Results for crystals that contain tungsten: density of states near the Fermi level, density and volume per atom

The table below holds the density of states near the Fermi level, density and volume per atom of 7 crystals that contain tungsten, obtained from r2SCAN calculations performed in the unnamed code. The column of mean atomic mass is derived from the formula alone.

| crystal | structure | mean atomic mass (u) | DOS within 0.2 eV of the Fermi level (states/eV per atom) | density (g/cm³) | volume per atom (Å³) |
|---|---|---|---|---|---|
| HfWMoN3 | Imm2 | 83.38 | 0.5 | 12.397 | 11.2 |
| WSiC2 | R3m | 58.99 | 0.4 | 8.433 | 11.6 |
| WSi2 | I4/mmm | 80.00 | 0.1 | 9.903 | 13.4 |
| Ti3WSi2Ge2 | Pmmm | 66.11 | 0.5 | 7.262 | 15.1 |
| VW3 | Fm-3m | 150.62 | 0.4 | 16.435 | 15.2 |
| WMo | P4/nmm | 139.90 | 0.5 | 14.733 | 15.8 |
| HfW2 | cubic Laves | 182.06 | 0.4 | 16.620 | 18.2 |

A higher density mostly goes with a higher mean atomic mass. The trend does not hold for WSiC2 and Ti3WSi2Ge2. Although the density of WSiC2 is higher (8.433 g/cm³ versus 7.262 g/cm³), its mean atomic mass, 58.99 u, is lower than that of Ti3WSi2Ge2, 66.11 u. Comparing Ti3WSi2Ge2 with WSiC2, the former has the heavier atoms yet the lower density. The difference in volume per atom, 15.1 Å³ versus 11.6 Å³, explains this. At the extremes of density lie HfW2, with 16.620 g/cm³, and Ti3WSi2Ge2, with 7.262 g/cm³.